The following table gives the mean nearest-neighbour distance and density of states near the Fermi level of 12 single layers. Every value in it was calculated with r2SCAN in GPAW.

\begin{tabular}{lrr}
\hline
crystal & mean nearest-neighbour distance (Å) & DOS within 0.2 eV of the Fermi level (states/eV per atom) \\
\hline
ZnSiSe3 & 2.4418 & 0.21 \\
ZnSiTe3 & 2.6935 & 0.31 \\
HfWTe2Se2 & 2.6437 & 0.57 \\
ZrSnSe4 & 2.6922 & 0.13 \\
MoSnTe4 & 2.8247 & 0.63 \\
TaMoSe4 & 2.5563 & 0.50 \\
TaWTeS3 & 2.4733 & 0.35 \\
ReWTe4 & 2.6876 & 0.31 \\
TaWTe2S2 & 2.5322 & 0.51 \\
WS2 & 2.4092 & 0.35 \\
ZrTeSe & 2.7652 & 0.21 \\
WSnSe4 & 2.5767 & 0.29 \\
\hline
\end{tabular}

If we sort the table by density of states near the Fermi level, ZrSnSe4 comes at one end with 0.13 states/eV per atom and MoSnTe4 at the other with 0.63 states/eV per atom. A plot of mean nearest-neighbour distance against density of states near the Fermi level for these crystals would show no clear trend.